# Calculated density of states near the Fermi level and work function for films with (111) faces

Here we have 7 films with (111) faces, and for each one the table lists the density of states near the Fermi level and work function, which we calculated with r2SCAN+rVV10 in VASP 6.6.1. We took the structures as relaxed with r2SCAN and then ran the calculations on them.

```
crystal     crystal structure    film  DOS within 0.2 eV of the Fermi level (states/eV per atom)  work function (eV)
Pd(111)                   fcc  13.4 Å                                                      2.215                 5.3
HgPt3(111)         Cu3Au type  11.6 Å                                                      0.959                 5.3
CoSi2(111)           fluorite  12.3 Å                                                      0.496                 5.2
Ru2P(111)        antifluorite  12.7 Å                                                      1.221                 4.8
TiAl3(111)         Cu3Au type   9.1 Å                                                      0.370                 4.5
Cr(111)                   bcc   4.1 Å                                                      0.735                 4.0
AcH2(111)            fluorite  13.5 Å                                                      0.306                 2.3
```

Now compare density of states near the Fermi level with work function: crystals with a higher density of states near the Fermi level mostly have a larger work function too. Not every crystal fits, though. Ru2P(111) has a density of states near the Fermi level of 1.221 states/eV per atom against 0.959 states/eV per atom for HgPt3(111), but its work function, at 4.8 eV, is smaller than the 5.3 eV of HgPt3(111).